Crystals of two elements: density, volume per atom and minimum direct gap

The density, volume per atom and minimum direct gap of 10 crystals of two elements were calculated with PBE+rVV10L in VASP and are gathered in the table that follows. Unlike the other columns, the mean atomic mass comes from the formula alone and not from the calculations.

```
crystal,structure,mean atomic mass (u),density (g/cm³),volume per atom (Å³),minimum direct gap (eV)
PbTe,rock salt,167.4,8.046,34.5,0.7
MgI2,CdI2 type,92.7,4.399,35.0,3.6
RuSe2,Pa-3,86.3,8.053,17.8,0.6
MoSe2,R3m,84.6,6.742,20.8,1.5
WS2,P6_3/mmc,82.7,7.479,18.4,1.8
ZrO2,fluorite,41.1,6.152,11.1,3.7
Mg3P2,Pn-3m,27.0,2.068,21.7,1.2
SiC,P3m1,20.0,3.183,10.5,2.8
SiC,wurtzite,20.0,3.182,10.5,3.9
BN,P6_3/mmc,12.4,2.200,9.4,3.7
```

Crystals with a higher density tend to have a higher mean atomic mass as well, though the trend is not strict. Not every pair follows it, however. For WS2 the density is 7.479 g/cm³ and for MgI2 it is 4.399 g/cm³, so WS2 has the higher density, but its mean atomic mass of 82.7 u is lower than the 92.7 u found for MgI2. The lower density of MgI2 follows from its atoms taking up more room than those of WS2, 35.0 Å³ against 18.4 Å³ per atom, which outweighs their greater mass. At 8.053 g/cm³, the density of RuSe2 is the highest listed, whereas that of Mg3P2, at 2.068 g/cm³, is the lowest.